Computed gap between filled and empty levels and defect formation energy for point defects in crystals that contain carbon

The table below gives calculated values of the gap between filled and empty levels and defect formation energy for 8 point defects in crystals that contain carbon. All calculations used PBEsol as implemented in VASP 6.6.1.

| crystal | crystal structure | defect | gap between filled and empty levels (eV) | defect formation energy (eV) |
|---|---|---|---|---|
| AlInTeC | R3m | In interstitial, cell of 29 atoms | 0.00 | 2.816 |
| C | P6_3/mmc | C vacancy, cell of 47 atoms | 0.00 | 6.795 |
| Si3SnC4 | P3m1 | Si vacancy (site 2 of 3), −1.5% biaxial strain in the (0001) plane, cell of 31 atoms | 0.00 | 7.372 |
| Al2CS | R3m | Al vacancy (3-fold site), cell of 27 atoms | 0.00 | 6.072 |
| Si2C3 | R3m | C vacancy (site 1 of 6), cell of 39 atoms | 0.19 | 3.429 |
| Si6GeSn3C2 | P3 | Si-on-C antisite (site 1 of 2), cell of 36 atoms | 0.31 | 0.202 |
| CaCN2 | R-3m | Ca interstitial, cell of 33 atoms | 0.55 | 1.838 |
| HfSiC2 | Cmc2_1 | O interstitial, +1.5% biaxial strain in the (10-10) plane, cell of 33 atoms | 0.94 | -2.171 |

The Si vacancy in Si3SnC4 shows the highest defect formation energy in the set, 7.372 eV, and the O interstitial in HfSiC2 the lowest, -2.171 eV. There is a clear tendency for the defect formation energy to be lower in crystals whose gap between filled and empty levels is larger. Exceptions do occur. The C vacancy in Si2C3 has a larger gap between filled and empty levels than the In interstitial in AlInTeC (0.19 eV against 0.00 eV), yet its defect formation energy is higher (3.429 eV against 2.816 eV).

The defects are neutral, and their energies refer to atoms exchanged with the pure elements.